Crystals of four elements: calculated elastic constant C44 and volume per atom

The following values of elastic constant C44 and volume per atom for 11 crystals of four elements are calculated, not measured. The calculations used PET-MAD-S 1.6 as implemented in UPET.

| crystal | structure | C44 (GPa) | volume per atom (Å³) |
|---|---|---|---|
| TiW2CN2 | P-6m2 | 202.79 | 10.110 |
| ZrTa5CN5 | P3m1 | 170.76 | 10.932 |
| Zr2HfCN2 | P3m1 | 170.77 | 12.299 |
| CaScGaN2 | R3m | 66.37 | 14.052 |
| TiAlCuW | F-43m | 65.80 | 14.657 |
| TaWMoP3 | P3m1 | 149.07 | 14.879 |
| Zr2Ge2PBr | P4mm | 68.38 | 18.995 |
| SrAgSeCl | P4/nmm | 18.65 | 24.492 |
| Mg4Hg2Te3Se3 | P3m1 | 12.07 | 30.739 |
| TiTl2CdTe4 | I-42m | 10.73 | 32.767 |
| Cs2LiAlI6 | P4/mmm | 7.04 | 40.135 |

The largest volume per atom here belongs to Cs2LiAlI6 (40.135 Å³), and the smallest to TiW2CN2 (10.110 Å³). On the whole, the volume per atom tends to be smaller where the elastic constant C44 is higher. TaWMoP3 and CaScGaN2 run against this trend. The elastic constant C44 of TaWMoP3 is higher (149.07 GPa versus 66.37 GPa), while its volume per atom is larger (14.879 Å³ versus 14.052 Å³). The same departure is seen for Zr2Ge2PBr relative to TiAlCuW, where Zr2Ge2PBr has the higher elastic constant C44 (68.38 GPa against 65.80 GPa) and yet a volume per atom that is larger (18.995 Å³ versus 14.657 Å³). Crystals that contain nitrogen, of which there are 4, have a mean volume per atom of 11.848 Å³. The rest average 25.238 Å³.